Computed formation energy and volume per atom of crystals of space group Amm2 that contain oxygen

This table gives the formation energy and volume per atom of 9 crystals of space group Amm2 that contain oxygen. The values are results of calculations with MACE-MPA-0 in MACE 0.3.16. The mean atomic mass depends only on the formula. It is therefore not an outcome of the calculations.

\begin{tabular}{lrrr}
\hline
crystal & formation energy (eV/atom) & volume per atom (Å³) & mean atomic mass (u) \\
\hline
Ba2CaTi3O9 & -3.2241 & 12.918 & 40.2 \\
KNaTa2O6 & -2.8085 & 12.862 & 52.0 \\
ZrHfSn2Pb4O12 & -2.0896 & 14.561 & 76.4 \\
CdHgIr2O6 & -0.7717 & 12.201 & 79.3 \\
MgCd2SnO4 & -1.4752 & 15.451 & 54.0 \\
MgCd3O4 & -1.5142 & 16.482 & 53.2 \\
Sr3ZrHfSnO9 & -3.0761 & 14.271 & 53.0 \\
Zr2AlTlO6 & -2.7325 & 18.786 & 51.0 \\
BaCaNb2O6 & -2.8666 & 13.776 & 45.9 \\
\hline
\end{tabular}

The table gives no sign of a clear link between the volume per atom and the formation energy. The 3 crystals that contain zirconium have a mean volume per atom of 15.873 Å³. For the others, the mean is 13.948 Å³. Among these crystals, the volume per atom of Zr2AlTlO6 is largest, namely 18.786 Å³. That of CdHgIr2O6 is smallest, namely 12.201 Å³.